The table below holds the density, Fermi velocity and volume per atom for 9 crystals of two elements. All values are computed with HSEsol in VASP.

```
crystal	structure	density (g/cm³)	mean Fermi velocity (×10⁵ m/s)	volume per atom (Å³)
NbPt	Pmma	15.2	7.2	15.683
NbPt	CsCl type	14.6	5.9	16.385
Pd3Sn	Fm-3m	11.7	11.2	15.598
PdTe	rock salt	9.4	12.1	20.620
PdTe	NiAs type	9.4	7.5	20.713
Cu3Sn	Fm-3m	9.2	16.0	13.907
PdTe	zinc blende	7.5	9.6	25.744
Al3W	I4/mmm	7.5	5.8	14.684
TiAl3	I4/mmm	3.5	7.1	15.358
```

I find the highest Fermi velocity for Cu3Sn (16.0 ×10⁵ m/s) and the lowest Fermi velocity for Al3W (5.8 ×10⁵ m/s). In this table I see no clear relation between the Fermi velocity and the volume per atom.